For 6 crystals of space group P-1 that contain selenium, the band gaps were computed with PBE in VASP 6.6.1, and the results appear in the table. The mean atomic mass in the table was not a result of the calculations. It followed directly from the chemical formula.

| crystal | mean atomic mass (u) | band gap (eV) |
|---|---|---|
| Se | 79 | 0.0 |
| Pd2TeSe5 | 92 | 0.0 |
| SnSe2 | 92 | 0.7 |
| Pd3PtSe8 | 96 | 0.8 |
| WSe2 | 114 | 1.5 |
| PtSe2 | 118 | 0.8 |

Broadly, the crystals with the higher mean atomic masses were also those with the larger band gaps. A counterexample came from PtSe2 and WSe2: with 118 u the mean atomic mass of PtSe2 was higher than the 114 u of WSe2, but its band gap of 0.8 eV was smaller than 1.5 eV.